How crystals that contain gallium compare in estimated Vickers hardness and transverse speed of sound

Using UPET and PET-OMAD-S+D3(BJ), we calculated the estimated Vickers hardness and transverse speed of sound for 7 crystals that contain gallium, and the table shows the results.

| crystal | structure | estimated Vickers hardness (GPa) | transverse speed of sound (km/s) |
|---|---|---|---|
| Ga3AlN4 | P3m1 | 15.6 | 4.327 |
| AlGaInP3 | Cm | 5.6 | 3.052 |
| AlGaInSb3 | Cm | 3.6 | 2.100 |
| Al3Ga2InAs3P3 | Cm | 5.5 | 2.955 |
| AlGaInN3 | Cm | 12.2 | 3.732 |
| Ga2In3AsP4 | Imm2 | 4.9 | 2.580 |
| AlGaInAs3 | Cm | 4.6 | 2.458 |

No crystal in the table exceeds the estimated Vickers hardness of Ga3AlN4, at 15.6 GPa, and none falls below that of AlGaInSb3, at 3.6 GPa. Here estimated Vickers hardness and transverse speed of sound line up perfectly. Rank the crystals by one, and you get the same ranking by the other. Down the group, the estimated Vickers hardness drops steadily: AlGaInN3 12.2 GPa, AlGaInP3 5.6 GPa, AlGaInAs3 4.6 GPa, AlGaInSb3 3.6 GPa.

Keep in mind that some of these crystals exist only on paper, and calculations like these cannot show whether all of them can be made.